**Computed formation energy and density of states near the Fermi level of crystals that contain scandium**

The following table collects the calculated formation energy and density of states near the Fermi level of 9 crystals that contain scandium. The calculations were carried out in SIESTA 5.4.2 at the optB88-vdW level.

```json
[
  {"crystal": "ScAg2", "structure": "I4/mmm", "formation energy (eV/atom)": -0.3453, "DOS within 0.2 eV of the Fermi level (states/eV per atom)": 0.41},
  {"crystal": "ScV2BrN2", "structure": "P-6m2", "formation energy (eV/atom)": -1.3478, "DOS within 0.2 eV of the Fermi level (states/eV per atom)": 0.76},
  {"crystal": "ScS", "structure": "rock salt", "formation energy (eV/atom)": -2.2221, "DOS within 0.2 eV of the Fermi level (states/eV per atom)": 0.54},
  {"crystal": "ScTaV2Re2", "structure": "Imm2", "formation energy (eV/atom)": -0.3101, "DOS within 0.2 eV of the Fermi level (states/eV per atom)": 0.48},
  {"crystal": "LiScZn4Ge4", "structure": "P4mm", "formation energy (eV/atom)": -0.0945, "DOS within 0.2 eV of the Fermi level (states/eV per atom)": 0.34},
  {"crystal": "ScNbS4", "structure": "P2/m", "formation energy (eV/atom)": -1.6099, "DOS within 0.2 eV of the Fermi level (states/eV per atom)": 0.14},
  {"crystal": "ScNbPS2", "structure": "R3m", "formation energy (eV/atom)": -1.4748, "DOS within 0.2 eV of the Fermi level (states/eV per atom)": 0.49},
  {"crystal": "LaScIr4", "structure": "F-43m", "formation energy (eV/atom)": -0.7360, "DOS within 0.2 eV of the Fermi level (states/eV per atom)": 0.61},
  {"crystal": "YScIr4", "structure": "F-43m", "formation energy (eV/atom)": -0.8437, "DOS within 0.2 eV of the Fermi level (states/eV per atom)": 0.63}
]
```

No systematic dependence of the density of states near the Fermi level on the formation energy can be discerned among the crystals listed. With respect to the formation energy, the extremes are LiScZn4Ge4 at −0.0945 eV/atom and ScS at −2.2221 eV/atom. The mean formation energy is −1.7689 eV/atom over the 3 crystals that contain sulfur and −0.6129 eV/atom over the remaining ones.